This table gives mean nearest-neighbour distance and density for 9 crystals with the bcc structure. Calculations done in UPET at the PET-MAD-S 1.6 level.

| crystal | mean nearest-neighbour distance (Å) | density (g/cm³) |
|---|---|---|
| Re | 2.679 | 20.885 |
| Bi | 3.427 | 11.198 |
| Sn | 3.259 | 7.399 |
| Ca | 3.816 | 1.555 |
| K | 4.609 | 0.861 |
| Au | 2.850 | 18.352 |
| Pb | 3.437 | 11.004 |
| Pt | 2.733 | 20.612 |
| Tl | 3.410 | 11.114 |

Where the mean nearest-neighbour distance is larger, the density is mostly lower. One case that does not fit: Bi against Sn. The mean nearest-neighbour distance of Bi is larger (3.427 Å against 3.259 Å). Its density is higher (11.198 g/cm³ against 7.399 g/cm³). The mean nearest-neighbour distance of K is the largest here, 4.609 Å. That of Re is the smallest, 2.679 Å.